Calculation of mean nearest-neighbour distance and formation energy for crystals of space group Amm2

Calculations were carried out with SIESTA at the PBEsol level for 8 crystals of space group Amm2. The mean nearest-neighbour distance and formation energy obtained are listed below.

```
crystal      mean nearest-neighbour distance (Å)  formation energy (eV/atom)
TaWMo2P4                                   2.452                       −0.75
In3Cu3Ag4                                  2.770                        0.12
Cu5AgSn2                                   2.623                        0.03
Cu4Au3PdSn4                                2.655                       −0.12
CuAg11Sn4                                  2.887                       −0.03
InCuSe2                                    2.489                       −0.31
In4SbAs3                                   2.676                       −0.17
Ga4SbAs3                                   2.496                       −0.25
```

- Where the formation energy is higher, the mean nearest-neighbour distance is mostly larger too.
- Cu5AgSn2 goes against this: its formation energy is higher than that of In4SbAs3 (0.03 eV/atom against −0.17 eV/atom), yet its mean nearest-neighbour distance is smaller (2.623 Å against 2.676 Å).
- Of all entries, CuAg11Sn4 has the largest mean nearest-neighbour distance and TaWMo2P4 the smallest, with 2.887 Å and 2.452 Å respectively.